## Table: minimum direct gap and mean nearest-neighbour distance for crystals of four elements

I calculated the minimum direct gap and mean nearest-neighbour distance of 13 crystals of four elements with LDA in SIESTA. The results are in the table.

```
crystal             minimum direct gap (eV)  mean nearest-neighbour distance (Å)
AgBiNCl (R3m)                          1.31                               2.4847
Ba2BiSbO6 (R-3)                        2.48                               2.1764
SrCaZr2O6 (I-42m)                      3.73                               2.1525
AlGa5As2P4 (Cm)                        1.35                               2.3618
ScSbTeSe2 (P2/m)                       0.90                               2.7349
Sn2Pb2Se3S (Pm)                        0.69                               2.7783
Zn2Ga3InO8 (R-3m)                      2.23                               1.9837
GaBSbAs (R3m)                          0.95                               2.2194
NaLiMg2F6 (Amm2)                       7.01                               1.9916
Y2GaInN4 (P2/m)                        1.83                               2.2824
YScInN3 (Imm2)                         1.40                               2.2690
ScAl2GaN4 (R3m)                        2.25                               2.0720
TiSnPb2O6 (P4/mmm)                     1.80                               2.1194
```

Sn2Pb2Se3S has the largest mean nearest-neighbour distance in the table (2.7783 Å). The smallest mean nearest-neighbour distance belongs to Zn2Ga3InO8 (1.9837 Å). Crystals with a larger minimum direct gap mostly have a smaller mean nearest-neighbour distance, though not without exceptions.

Compare SrCaZr2O6 with Zn2Ga3InO8: minimum direct gap 3.73 eV against 2.23 eV, mean nearest-neighbour distance 2.1525 Å against 1.9837 Å. The minimum direct gap of SrCaZr2O6 is larger, and still its mean nearest-neighbour distance is larger. The same kind of exception occurs for Ba2BiSbO6 and TiSnPb2O6. Although Ba2BiSbO6 has the larger minimum direct gap of the two (2.48 eV against 1.80 eV), its mean nearest-neighbour distance is larger: 2.1764 Å against 2.1194 Å.